Calculated effective electron mass, lattice parameter a, minimum direct gap and effective hole mass for crystals of space group I-4 that contain sulfur

We look at 9 crystals of space group I-4 that contain sulfur in this table. The effective electron mass, lattice parameter a, minimum direct gap and effective hole mass were calculated with PBEsol, using SIESTA 5.4.2.

```
crystal   electron mass (mₑ)  a (Å)  minimum direct gap (eV)  hole mass (mₑ)
LaPS4                  0.412   7.13                     1.85            0.82
YPS4                   1.549   6.17                     2.09            0.54
ScPS4                  1.490   5.91                     1.53            0.82
ScNbS4                 1.559   5.54                     1.98            2.00
NbInS4                 0.539   5.49                     1.12            0.93
NbAsS4                 0.803   5.41                     0.51            0.45
TiSnS4                 0.616   5.41                     1.07            0.73
Ga4SeC2S               0.296   5.17                     1.41            0.28
Al4SeC2S               0.308   5.12                     1.35            0.42
```

Of all crystals here, LaPS4 has the largest lattice parameter a: 7.13 Å. Al4SeC2S has the smallest lattice parameter a: 5.12 Å. Compare the minimum direct gap with the lattice parameter a. On the whole, a larger minimum direct gap comes with a larger lattice parameter a. Al4SeC2S and NbAsS4 break the pattern. Al4SeC2S has the larger minimum direct gap, at 1.35 eV against 0.51 eV. Its lattice parameter a, 5.12 Å, is smaller than the 5.41 Å of NbAsS4. Here is a group series: ScPS4 5.91 Å, YPS4 6.17 Å, LaPS4 7.13 Å. Only one element is swapped, each time for the next one down. The lattice parameter a increases at each step.